**Static permittivity, band gap, minimum optical phonon frequency and formation energy for a set of crystals of space group C2/c**

This table contains 7 crystals of space group C2/c. Their static permittivity, band gap, minimum optical phonon frequency and formation energy were computed with PBEsol in VASP 6.6.1.

| crystal | static relative permittivity | band gap (eV) | min. optical phonon at Γ (cm⁻¹) | formation energy (eV/atom) |
|---|---|---|---|---|
| Mg3Al2N4 | 16 | 2.779 | 151.87 | -1.06 |
| Li2CO3 | 5 | 5.014 | 91.23 | -1.98 |
| CaC2 | 9 | 1.714 | 88.19 | 0.06 |
| CaCdSi2O6 | 9 | 3.519 | 73.35 | -2.64 |
| NaMgBO3 | 8 | 3.672 | 68.47 | -2.48 |
| BaS2 | 10 | 1.488 | 67.99 | -1.50 |
| KSbS2 | 15 | 1.333 | 54.04 | -0.74 |

Crystals with a larger band gap tend to have a lower static permittivity. An exception is formed by Mg3Al2N4 and BaS2: Mg3Al2N4 has the larger band gap (2.779 eV against 1.488 eV), yet its static permittivity is higher (16 against 10). The highest static permittivity in the table is found for Mg3Al2N4 (16), the lowest for Li2CO3 (5).